### Crystals of space group C2/m: maximum zone-centre phonon frequency without LO shift, band gap and volume per atom

The values below are calculated, not measured. They give the maximum zone-centre phonon frequency without LO shift, band gap and volume per atom of 8 crystals of space group C2/m, from PBEsol runs in VASP.

```
crystal    max. phonon at Γ, no LO shift (cm⁻¹)  band gap (eV)  volume per atom (Å³)
Ba2LaTaO6                                772.63           3.58                 15.99
Ba2LaNbO6                                752.61           3.12                 15.80
Hf2In2O7                                 909.64           2.61                 14.95
SiGe3O8                                  843.63           2.24                  9.02
Ba2LaVO6                                 745.74           1.56                 14.95
AlWO4                                    882.79           1.07                  9.94
Pb4TeSe2S                                174.31           0.31                 28.86
Pb2SeS                                   203.27           0.18                 27.03
```

Of all crystals here, Hf2In2O7 has the highest maximum zone-centre phonon frequency without LO shift. Its value is 909.64 cm⁻¹. The lowest maximum zone-centre phonon frequency without LO shift belongs to Pb4TeSe2S, with 174.31 cm⁻¹. Crystals with a higher maximum zone-centre phonon frequency without LO shift mostly have a smaller volume per atom. There are exceptions. Compare Ba2LaTaO6 and Ba2LaVO6: maximum zone-centre phonon frequency without LO shift 772.63 cm⁻¹ and 745.74 cm⁻¹, volume per atom 15.99 Å³ and 14.95 Å³. Here the crystal with the higher maximum zone-centre phonon frequency without LO shift has the larger volume per atom, against the trend. The series Ba2LaVO6 745.74 cm⁻¹, Ba2LaNbO6 752.61 cm⁻¹, Ba2LaTaO6 772.63 cm⁻¹ replaces one element by heavier members of its group. The maximum zone-centre phonon frequency without LO shift rises each time.

The band gaps here come from PBEsol. They are usually smaller than measured ones.